## Results for crystals that contain germanium: maximum atomic spin moments

We start with 10 crystals that contain germanium. Their maximum atomic spin moments were calculated with LDA (VWN) in FLEUR, and the table shows the results. Before these calculations, the structures had been relaxed with another method, PBEsol. The mean atomic mass, by contrast, is not a result of the calculations. It can be found from the formula.

```
crystal      structure  max. spin moment of an atom (μB)  mean atomic mass (u)
Eu2AuGe        Heusler                             6.646                   143
Co2Pt2SiGe        P3m1                             0.607                   101
Fe3Ge2Pb        P6/mmm                             1.145                    87
NbFe6Ge6        P6/mmm                             1.283                    66
GaCo3Ge2        P6/mmm                             0.136                    65
TiCo6SiGe5        P6mm                             0.000                    61
Mn3Ge            Pm-3n                             0.500                    59
Co3SiGe           Cmcm                             0.424                    56
TiCo6Si3Ge3       P3m1                             0.000                    54
Co5Si3Ge2         P2/m                             0.362                    52
```

The 6 crystals that contain cobalt have a mean maximum atomic spin moment of 0.255 μB, while the rest average 2.393 μB. Crystals with a higher mean atomic mass tend to have a larger maximum atomic spin moment as well, although the trend is not strict. Look at TiCo6SiGe5 and Co5Si3Ge2 to see that the rule is not strict: TiCo6SiGe5 has a higher mean atomic mass (61 u against 52 u), but a smaller maximum atomic spin moment (0.000 μB against 0.362 μB).